## Results for crystals of space group Pm that contain germanium: lattice parameter b, formation energy and density of states near the Fermi level

We look at 20 crystals of space group Pm that contain germanium in this table. The lattice parameter b, formation energy and density of states near the Fermi level were calculated with PBE, using CP2K 2026.2.

| crystal | b (Å) | formation energy (eV/atom) | DOS within 0.2 eV of the Fermi level (states/eV per atom) |
|---|---|---|---|
| Ti2W2Si3Ge | 3.00 | −0.21 | 0.51 |
| Ni3MoSi2Ge2 | 3.20 | −0.22 | 0.48 |
| NbV3Si3Ge | 3.13 | −0.27 | 0.58 |
| NiPd2RuGe4 | 3.35 | −0.30 | 0.37 |
| NiPd2IrGe4 | 3.59 | −0.32 | 0.31 |
| Co3NiSi2Ge2 | 3.22 | −0.32 | 0.39 |
| Ni3PdSiGe3 | 3.49 | −0.33 | 0.31 |
| NiPd3Ge4 | 3.61 | −0.35 | 0.32 |
| Ni2Pd2SiGe3 | 3.49 | −0.37 | 0.33 |
| CoNi2PtSi2Ge2 | 3.45 | −0.37 | 0.32 |
| TiNiSiGe | 2.96 | −0.37 | 0.64 |
| Co2Ni2Si3Ge | 3.21 | −0.39 | 0.39 |
| PdIr3SiGe3 | 3.57 | −0.39 | 0.32 |
| CoPd3Si2Ge2 | 3.46 | −0.40 | 0.30 |
| Pt3IrGe4 | 3.77 | −0.41 | 0.32 |
| ZrPd3Si3Ge | 3.90 | −0.41 | 0.40 |
| TiPt3Si3Ge | 3.63 | −0.54 | 0.55 |
| Ti3MoSi3Ge | 3.63 | −0.56 | 0.63 |
| PdPt3Si3Ge | 3.65 | −0.57 | 0.26 |
| Pt4Si3Ge | 3.67 | −0.59 | 0.24 |

Of all crystals here, ZrPd3Si3Ge has the largest lattice parameter b: 3.90 Å. TiNiSiGe has the smallest lattice parameter b: 2.96 Å. In most cases a higher formation energy goes with a smaller lattice parameter b. The tendency does not always hold. For NiPd2IrGe4 the formation energy is −0.32 eV/atom, for Co2Ni2Si3Ge it is −0.39 eV/atom. The lattice parameter b of NiPd2IrGe4 is 3.59 Å, which is larger than the 3.21 Å of Co2Ni2Si3Ge. The mean lattice parameter b is 3.63 Å for the 5 crystals that contain platinum. It is 3.39 Å for all the others.